The densities of states near the Fermi level of crystals that contain antimony

For 6 crystals that contain antimony, the table gives the densities of states near the Fermi level as calculated with vdW-DF-C09. The calculations were run in SIESTA 5.4.2. The calculations start from structures that were relaxed earlier with PBE+D3(BJ). No calculation is involved in the mean atomic mass, which is obtained from the formula.

```
crystal     structure  DOS within 0.2 eV of the Fermi level (states/eV per atom)  mean atomic mass (u)
Ga2B2SbN3        Pmm2                                                       0.13                 40.61
VSbN2Cl2          R3m                                                       0.38                 45.27
NbSbP2Cl2        P3m1                                                       0.53                 57.92
NbSbAs2Cl2       P3m1                                                       0.68                 72.57
TaSbSe2S2       P-6m2                                                       0.61                 87.46
NbBi2SbCl2       P3m1                                                       0.56                117.25
```

The density of states near the Fermi level ranges from 0.13 states/eV per atom for Ga2B2SbN3 to 0.68 states/eV per atom for NbSbAs2Cl2. In this table, a higher mean atomic mass mostly goes along with a higher density of states near the Fermi level. One exception is NbBi2SbCl2 compared with NbSbAs2Cl2: its mean atomic mass is higher, 117.25 u against 72.57 u, but its density of states near the Fermi level of 0.56 states/eV per atom is lower than the 0.68 states/eV per atom of NbSbAs2Cl2.